Densities of crystals of three elements

This memo covers 14 crystals of three elements. Their densities come from PBE calculations run in the unnamed plane-wave code and are given in the table that follows. Unlike the other columns, the mean atomic mass needs no calculation, since the formula alone determines it.

| crystal | structure | mean atomic mass (u) | density (g/cm³) |
|---|---|---|---|
| Sc2NF3 | P2_1 | 26.8 | 3.22 |
| Sc2SO | P4/mmm | 34.5 | 3.88 |
| Nb2PdSe5 | P31m | 85.9 | 3.93 |
| Sc3AlN4 | P4/mmm | 27.2 | 4.17 |
| Y2TaN3 | P6/mmm | 66.8 | 4.88 |
| MgGe5N | P-6m2 | 57.4 | 5.15 |
| ScIn2Se2 | P-3m1 | 86.5 | 5.40 |
| TiSnTe3 | R-3m | 109.9 | 5.86 |
| TaMo2C3 | R3m | 68.1 | 6.79 |
| Al6CoRu5 | P4/mmm | 60.5 | 7.56 |
| SnPb3O4 | I4mm | 100.5 | 7.69 |
| Li3Hf3Pb | P6mm | 109.1 | 9.30 |
| Al4W5Mo7 | P1 | 106.2 | 11.22 |
| ZnPt9Si6 | P1 | 124.4 | 13.39 |

The highest density in the table belongs to ZnPt9Si6, and the lowest density belongs to Sc2NF3. Sorting by density and by mean atomic mass gives broadly similar orders, since crystals with a higher density tend to have a higher mean atomic mass.

A counterexample: MgGe5N (density 5.15 g/cm³, mean atomic mass 57.4 u) and Nb2PdSe5 (density 3.93 g/cm³, mean atomic mass 85.9 u). The density of MgGe5N is higher, yet its mean atomic mass is lower. The heavier atoms of Nb2PdSe5 would by themselves raise its density relative to MgGe5N. This is outweighed by the room they take up: 36.2 Å³ per atom for Nb2PdSe5, 18.5 Å³ for MgGe5N. That is why Nb2PdSe5 ends up less dense. Splitting the table by whether the crystals contain scandium gives a mean density of 4.17 g/cm³ for those 4 crystals and 7.58 g/cm³ for the rest. Compare Al6CoRu5 (density 7.56 g/cm³) with SnPb3O4 (density 7.69 g/cm³). The density is nearly the same, yet the mean atomic mass is 60.5 u in one case and 100.5 u in the other.